Listed are 10 point defects in crystals that contain carbon with their distance to the site's neighbours and change in volume per atom, all calculated with PET-OMat-S as implemented in UPET 0.3.1.

| crystal | crystal structure | defect | mean distance to neighbours (Å) | change in volume (%) |
|---|---|---|---|---|
| SiPbC2 | P3m1 | 8.33% Ga | 2.03 | -1.938 |
| Ti2AlC | P6_3/mmc | Mn-doped, cell of 32 atoms | 2.01 | -1.556 |
| Ta2Nb2C3 | R3m | Mn-doped, cell of 28 atoms | 2.04 | -1.436 |
| Si4GeC3 | Amm2 | P-doped, cell of 32 atoms | 2.18 | -1.180 |
| NbC | rock salt | 25% N | 2.25 | -0.741 |
| TaSi4C5 | P3m1 | P-doped, cell of 40 atoms | 1.84 | -0.613 |
| Zr4CN3 | R-3m | 16.7% O | 2.34 | 0.038 |
| Mo2C | Pbcn | 12.5% W | 2.11 | 0.177 |
| Ti5Al2C3 | R-3m | Mg-doped, cell of 40 atoms | 2.27 | 0.840 |
| Nb2CN | Imm2 | 25% S | 2.40 | 5.188 |

The distances to the site's neighbours span 1.84 Å (P-doped TaSi4C5) to 2.40 Å (Nb2CN with 25% S). As a rule, though not strictly, distances to the site's neighbours and changes in volume per atom rise together in this table. Compare Mn-doped Ta2Nb2C3 with P-doped TaSi4C5: the distance to the site's neighbours is 2.04 Å against 1.84 Å, while the change in volume per atom is -1.436 % against -0.613 %, so the change in volume per atom of Mn-doped Ta2Nb2C3 is smaller despite its larger distance to the site's neighbours. NbC with 25% N and Mo2C with 12.5% W likewise break the trend. The distance to the site's neighbours of NbC with 25% N is larger, at 2.25 Å compared with 2.11 Å, whereas its change in volume per atom is smaller: -0.741 % against 0.177 % for Mo2C with 12.5% W. For the 3 crystals that contain silicon, the mean distance to the site's neighbours comes to 2.02 Å, while the other crystals give 2.20 Å.